# Table of effective hole mass and band gap for crystals of space group Cmc2_1

The following effective hole mass and band gap of 9 crystals of space group Cmc2_1 were calculated with CP2K at the LDA level. Before these calculations, all structures had been relaxed with PBEsol. The mean atomic mass is not a calculated result but follows from the formula.

```
crystal	hole mass (mₑ)	mean atomic mass (u)	band gap (eV)
Ga2InN3	0.3	49	1.02
Zr3N2O3	1.7	44	2.73
Ge2N2O	1.8	38	2.71
Ge3N2O3	0.9	37	1.23
Al2InN3	0.6	35	2.34
Ti3N2O3	1.4	27	1.71
Sc2AlN3	0.4	26	0.68
Si2N2O	2.2	20	5.67
AlB2N3	0.7	15	4.95
```

The band gap ranges from 0.68 eV for Sc2AlN3 to 5.67 eV for Si2N2O. Crystals with a larger band gap mostly have a larger effective hole mass as well, though not without exception. The tendency does not hold for Al2InN3 and Ge3N2O3. With a larger band gap (2.34 eV against 1.23 eV), Al2InN3 still has a smaller effective hole mass (0.6 mₑ against 0.9 mₑ).